Results for crystals of space group I-42m: formation energy and volume per atom

The following table holds formation energy and volume per atom of 13 crystals of space group I-42m, as computed with PBE in VASP 6.6.1. The mean atomic mass is not a calculated result. It follows directly from the formula.

```
crystal	formation energy (eV/atom)	mean atomic mass (u)	volume per atom (Å³)
V4Ni8CuB2	0.05	50.6	11.39
Ho2Mg17Co4	0.01	42.6	20.81
HoIn6Fe4	-0.02	97.9	20.59
HfAu4S4	-0.30	121.6	23.28
NiMo9Si6	-0.38	68.2	14.12
Ga2FeSe4	-0.45	73.0	24.94
CaSn2PbO6	-1.78	58.1	13.49
SrCaSn2O6	-2.20	46.1	13.38
MgBe3O4	-2.64	14.4	8.14
NaScHf2O6	-3.13	52.1	12.54
SrCaTi2O6	-3.15	31.9	11.85
SrCaZr2O6	-3.29	40.6	13.80
SrCaHf2O6	-3.38	58.1	13.50
```

The table shows the mean atomic mass mostly following the volume per atom: larger volume per atom, higher mean atomic mass. Compare Ho2Mg17Co4 with CaSn2PbO6: the volume per atom of Ho2Mg17Co4 is larger (20.81 Å³ against 13.49 Å³), and still its mean atomic mass is lower, at 42.6 u against 58.1 u. A close match in volume per atom (20.81 Å³ for Ho2Mg17Co4, 20.59 Å³ for HoIn6Fe4) goes with a clear difference in mean atomic mass (42.6 u against 97.9 u).